# Calculated mean nearest-neighbour distance, density of states near the Fermi level and density for crystals that contain tin

With r2SCAN in VASP 6.6.1, we calculate the mean nearest-neighbour distance, density of states near the Fermi level and density of 11 crystals that contain tin and list them below.

| crystal | mean nearest-neighbour distance (Å) | DOS within 0.2 eV of the Fermi level (states/eV per atom) | density (g/cm³) |
|---|---|---|---|
| CoCuSn2 (P-3m1) | 2.56 | 0.598 | 8.489 |
| CoCuAgSn (Pmm2) | 2.63 | 0.378 | 9.704 |
| NiCuAgSn (F-43m) | 2.70 | 0.374 | 9.601 |
| InAuSn (P4/nmm) | 2.87 | 0.363 | 9.734 |
| Cu2PdSn (F-43m) | 2.68 | 0.298 | 9.838 |
| Ru3SnC (Pm-3m) | 2.20 | 0.280 | 10.672 |
| SiSn2Pb5 (P3m1) | 2.83 | 0.249 | 7.276 |
| SnAs2Se4 (I-4m2) | 2.69 | 0.246 | 5.681 |
| CdSn4Te3S2 (I4mm) | 2.86 | 0.147 | 5.913 |
| Si3Ge2Sn5 (R3m) | 2.54 | 0.065 | 4.908 |
| Si3Sn2 (Imm2) | 2.52 | 0.044 | 4.184 |

On the whole, the crystals with the higher density also have the higher density of states near the Fermi level. Ru3SnC and CoCuSn2 break the tendency. The density is higher for Ru3SnC (10.672 g/cm³, against 8.489 g/cm³), while the density of states near the Fermi level is lower for Ru3SnC (0.280 states/eV per atom, against 0.598 states/eV per atom).